**The lattice parameter c, mean nearest-neighbour distance and density of crystals of space group Pmc2_1 that contain silicon**

I ran PBE calculations in Quantum ESPRESSO 7.5 for 19 crystals of space group Pmc2_1 that contain silicon, and the table below gives the lattice parameter c, mean nearest-neighbour distance and density that came out of them. The column with the mean atomic mass needs no calculation, as it is fixed by the formula.

```
crystal    mean atomic mass (u)   c (Å)  mean nearest-neighbour distance (Å)  density (g/cm³)
Ni2SiGe                   54.53  5.2935                                 2.32             6.98
YVSi2                     49.00  6.8946                                 2.54             4.67
Pt2SiGe                  122.72  5.7422                                 2.45            12.65
ZrSiC2                    35.83  4.9675                                 1.96             4.57
NiPtSi2                   77.49  5.3997                                 2.36             9.31
TiPdSi2                   52.61  6.2252                                 2.48             5.85
HfCo2WSi2                 89.39  6.2037                                 2.39            11.06
CoNiSi2                   43.45  5.2389                                 2.28             6.04
Pd2SiGe                   78.39  5.7060                                 2.48             8.23
PdIrSi2                   88.70  5.4992                                 2.43             9.96
CoNiSiGe                  54.59  5.2860                                 2.31             7.11
NiPdSiGe                  66.46  5.4801                                 2.37             7.66
ZrTaSi2                   82.09  6.7385                                 2.55             8.29
HfTiSi2                   70.63  6.7543                                 2.54             7.26
PdPtSi2                   89.42  5.6360                                 2.45             9.77
ZrTiSi2                   48.82  6.8111                                 2.55             4.93
ZrHfSi2                   81.47  6.9598                                 2.60             7.75
TiVCo2Si2                 45.47  6.0212                                 2.36             6.04
NiIrSi2                   76.77  5.4251                                 2.35             9.51
```

The lattice parameter c and the mean nearest-neighbour distance broadly go together here, so that a larger lattice parameter c usually comes with a larger mean nearest-neighbour distance. An example that does not follow the pattern is TiVCo2Si2, whose lattice parameter c of 6.0212 Å exceeds the 5.4992 Å of PdIrSi2, while the mean nearest-neighbour distance of TiVCo2Si2 (2.36 Å) is smaller than that of PdIrSi2 (2.43 Å). ZrHfSi2 comes out with the largest lattice parameter c in the table (6.9598 Å), and ZrSiC2 with the smallest lattice parameter c (4.9675 Å). Take Ni2SiGe 5.2935 Å, Pd2SiGe 5.7060 Å, Pt2SiGe 5.7422 Å, where one element moves down its group and the rest stay the same. The lattice parameter c goes up at every step.